This entry records calculated mean nearest-neighbour distance, effective electron mass and formation energy for 8 crystals that contain titanium. All values were obtained with PBE as implemented in VASP.

| crystal | mean nearest-neighbour distance (Å) | electron mass (mₑ) | formation energy (eV/atom) |
|---|---|---|---|
| Hf4Ti2SiGeO16 (Pmmm) | 1.9311 | 1.163 | -2.9777 |
| LiTiSnSbO6 (R3) | 2.0289 | 1.407 | -1.9670 |
| BaSr2Ti3O9 (Cmmm) | 2.1394 | 0.587 | -3.1326 |
| Ba2SrCaTi4O12 (I4/mmm) | 2.1476 | 0.583 | -3.0996 |
| Ba2TiSnO6 (P4mm) | 2.1576 | 0.510 | -2.6394 |
| TiCdSbN (P3m1) | 2.1656 | 0.459 | -0.0516 |
| HfTiS4 (P2_1/m) | 2.4893 | 0.461 | -1.3168 |
| Ti2AlPt2P (R3m) | 2.5497 | 0.564 | -0.8882 |

Crystals with a higher formation energy tend to have a larger mean nearest-neighbour distance as well. Comparing Hf4Ti2SiGeO16 with BaSr2Ti3O9 gives a counterexample. The formation energy is higher for Hf4Ti2SiGeO16 (-2.9777 eV/atom against -3.1326 eV/atom), while the mean nearest-neighbour distance is smaller (1.9311 Å against 2.1394 Å). Not all of the crystals considered need be obtainable in practice. Calculations of this kind do not decide the matter, and some exist only on paper.